A worked example: maximum atomic spin moment and maximum gap near the Fermi level in aluminium vacancies

We calculated the maximum atomic spin moment and maximum gap near the Fermi level of 8 aluminium vacancies with HSE06@PBE, running the calculations in GPAW 26.7.0. The table gathers the results. The structures used here were relaxed beforehand with PBE, another method.

| crystal | crystal structure | defect | max. spin moment of an atom (μB) | max. gap near the Fermi level (eV) |
|---|---|---|---|---|
| AlBN2 | Cm | Al vacancy (5-fold site), −0.5% biaxial strain in the (001) plane, cell of 31 atoms | 0.3 | 2.15 |
| Al2GaP3 | Cm | Al vacancy (site 4 of 4), cell of 23 atoms | 0.2 | 1.52 |
| Al3Ga2InN6 | Cm | Al vacancy (site 1 of 3), cell of 35 atoms | 0.2 | 1.13 |
| Al2Ga3InN6 | Cm | Al vacancy (site 1 of 2), cell of 35 atoms | 0.2 | 0.92 |
| Ga3AlN4 | P-43m | Al vacancy, cell of 31 atoms | 0.2 | 1.47 |
| AlF3 | R-3c | Al vacancy, cell of 31 atoms | 0.3 | 8.51 |
| GaAlN2 | P3m1 | Al vacancy, cell of 35 atoms | 0.2 | 1.98 |
| Al3GaO6 | Cm | Al vacancy (site 2 of 3), cell of 29 atoms | 0.4 | 3.61 |

- Sort the rows by maximum atomic spin moment and the maximum gap near the Fermi level mostly climbs along with it, so a larger maximum atomic spin moment usually means a larger maximum gap near the Fermi level.
- The Al vacancy in Al3GaO6 and the Al vacancy in AlF3 run against this tendency. The Al vacancy in Al3GaO6 has the larger maximum atomic spin moment of the two (0.4 μB and 0.3 μB), while its maximum gap near the Fermi level is smaller (3.61 eV and 8.51 eV).
- Of all the crystals listed, the Al vacancy in AlF3 has the largest maximum gap near the Fermi level and the Al vacancy in Al2Ga3InN6 the smallest maximum gap near the Fermi level, with 8.51 eV and 0.92 eV.
- A mean maximum gap near the Fermi level of 1.53 eV for the 5 crystals that contain nitrogen stands against 4.55 eV for all the others.